For 10 oxygen interstitials, the defect formation energy and maximum shift of a host atom were determined by calculation. The method was PBE and the code was the unnamed code.

| crystal | crystal structure | defect | defect formation energy (eV) | max. shift of a host atom (Å) |
|---|---|---|---|---|
| Fe | I4/mmm | O interstitial, cell of 33 atoms | -0.1 | 0.1 |
| YAl2 | cubic Laves | O interstitial, cell of 49 atoms | -3.5 | 0.2 |
| TaSnS2 | P6_3/mmc | O interstitial, cell of 33 atoms | -1.7 | 0.3 |
| GaB6As | C2 | O interstitial, cell of 33 atoms | -1.1 | 0.4 |
| GaIn4As5 | Imm2 | O interstitial, cell of 31 atoms | -1.0 | 0.5 |
| AlGa2In3As6 | Cm | O interstitial, cell of 37 atoms | -1.7 | 0.6 |
| Mn3O4 | I4_1/amd | O interstitial, cell of 29 atoms | -0.1 | 0.6 |
| HfO2 | P2_1/c | O interstitial, cell of 25 atoms | 7.0 | 0.7 |
| ZnCdO2 | Pmm2 | O interstitial, +1% biaxial strain in the (100) plane, cell of 33 atoms | 1.2 | 0.8 |
| KBa3Ru2O9 | P6_3/mmc | O interstitial, cell of 31 atoms | 0.2 | 1.8 |

On the whole, the data show a positive tendency, with a higher defect formation energy mostly found alongside a larger maximum shift of a host atom. One exception is the O interstitial in AlGa2In3As6 relative to the O interstitial in Fe. The maximum shift of a host atom is 0.6 Å for the O interstitial in AlGa2In3As6 and 0.1 Å for the O interstitial in Fe, but the defect formation energy of the O interstitial in AlGa2In3As6, -1.7 eV, is lower than the -0.1 eV of the O interstitial in Fe. The highest defect formation energy in the table belongs to the O interstitial in HfO2 (7.0 eV), and the lowest to the O interstitial in YAl2 (-3.5 eV). Averaged over the 4 crystals that contain oxygen, the defect formation energy is 2.1 eV. For the other crystals the mean is -1.5 eV. The defects considered are neutral, with formation energies referenced to exchange of atoms with the elemental phases.